# Table of longitudinal speed of sound and transverse speed of sound for crystals that contain thorium

Values of longitudinal speed of sound and transverse speed of sound are given for 8 crystals that contain thorium. All were calculated with PBEsol in the unnamed code.

| crystal | structure | longitudinal speed of sound (km/s) | transverse speed of sound (km/s) |
|---|---|---|---|
| Th3YN4 | Pm-3m | 5.44 | 3.017 |
| ThAs | CsCl type | 3.93 | 2.070 |
| ThSc3 | Cu3Au type | 4.04 | 2.297 |
| ThAsTe | P4/nmm | 3.91 | 2.120 |
| ThRu2 | cubic Laves | 3.98 | 1.047 |
| Th2AsIO2 | P4mm | 3.36 | 2.228 |
| ThY3N4 | Pm-3m | 6.55 | 3.839 |
| Th3Sc | Cu3Au type | 3.11 | 1.780 |

A higher transverse speed of sound mostly goes with a higher longitudinal speed of sound in this set. An exception is Th2AsIO2: its transverse speed of sound is higher than that of ThRu2 (2.228 km/s against 1.047 km/s), but its longitudinal speed of sound is lower (3.36 km/s against 3.98 km/s).